### Table of band gaps for crystals of space group P4mm that contain oxygen

For 10 crystals of space group P4mm that contain oxygen, the table gives the band gaps as calculated with MS2 in GPAW. The calculations use structures previously relaxed with PBEsol. Unlike the other columns, the mean atomic mass follows directly from the formula.

```
crystal    mean atomic mass (u)  band gap (eV)
NaSnO3                       38          0.000
KSnO3                        41          0.000
KLaTiRuO6                    42          0.000
CrMoO6                       30          0.000
WMoO6                        47          0.327
MoTeO6                       40          0.638
TiPbSeO2                     73          1.025
NaSbO2                       44          1.146
SnPbO3                       75          1.621
PbTiO3                       61          1.934
```

Crystals with a higher mean atomic mass tend to have a larger band gap. Compared with MoTeO6, KLaTiRuO6 has the higher mean atomic mass (42 u against 40 u), yet its band gap is smaller, at 0.000 eV against 0.638 eV. For the 3 crystals that contain lead, the mean band gap is 1.527 eV, compared with 0.302 eV for the rest.